**Maximum atomic spin moment, change in volume per atom, gap between filled and empty levels and distance to the site's neighbours in iron-doped crystals that contain selenium**

The table lists the maximum atomic spin moment, change in volume per atom, gap between filled and empty levels and distance to the site's neighbours of 6 iron-doped crystals that contain selenium, all calculated with r2SCAN in the unnamed code.

| crystal | crystal structure | defect | max. spin moment of an atom (μB) | change in volume (%) | gap between filled and empty levels (eV) | mean distance to neighbours (Å) |
|---|---|---|---|---|---|---|
| BaSc2Se4O12 | P-1 | Fe-doped, cell of 38 atoms | 2.9 | −0.53 | 1.69 | 1.73 |
| MgZn6Te2Se5 | R3m | Fe-doped, cell of 42 atoms | 3.4 | −0.02 | 0.56 | 2.59 |
| Bi2SeO2 | I4/mmm | Fe-doped, cell of 25 atoms | 3.8 | −1.90 | 0.41 | 1.98 |
| GaCuSe2 | I-42d | Fe-doped, cell of 32 atoms | 3.6 | −0.22 | 0.22 | 2.41 |
| Zn3Hg2Se5 | R3m | Fe-doped, cell of 30 atoms | 3.5 | 0.08 | 0.00 | 2.48 |
| Zn2SeS | P3m1 | Fe-doped, cell of 32 atoms | 3.4 | 0.06 | 0.00 | 2.39 |

The mean gap between filled and empty levels comes to 0.19 eV for the 3 crystals that contain zinc, against 0.77 eV for the rest. Crystals with a larger change in volume per atom mostly have a smaller gap between filled and empty levels. The tendency fails for Fe-doped BaSc2Se4O12 against Fe-doped Bi2SeO2: the change in volume per atom of Fe-doped BaSc2Se4O12 is larger (−0.53 % versus −1.90 %), and still its gap between filled and empty levels is larger (1.69 eV versus 0.41 eV).